**Calculated band gaps for crystals of space group R3 that contain oxygen**

The table below gives the band gaps of 7 crystals of space group R3 that contain oxygen, calculated with LDA in SIESTA. The crystal structures had been relaxed with PBEsol before these calculations. The mean atomic mass comes from the formula of each crystal rather than from the calculations.

| crystal | mean atomic mass (u) | band gap (eV) |
|---|---|---|
| Sc3Al4GaO12 | 25.23 | 4.56 |
| Sc3AlO6 | 25.78 | 4.28 |
| HfZn2GeO6 | 47.79 | 2.82 |
| ZrTiMn2O6 | 34.50 | 1.26 |
| Sc3GaO6 | 30.06 | 4.20 |
| Y3Al4GaO12 | 31.82 | 3.55 |
| Sc3InO6 | 34.57 | 3.89 |

In most cases, a crystal whose mean atomic mass is higher has a smaller band gap. The trend does not hold for HfZn2GeO6 and ZrTiMn2O6. Although HfZn2GeO6 has a higher mean atomic mass (47.79 u versus 34.50 u), its band gap is larger, at 2.82 eV compared with 1.26 eV.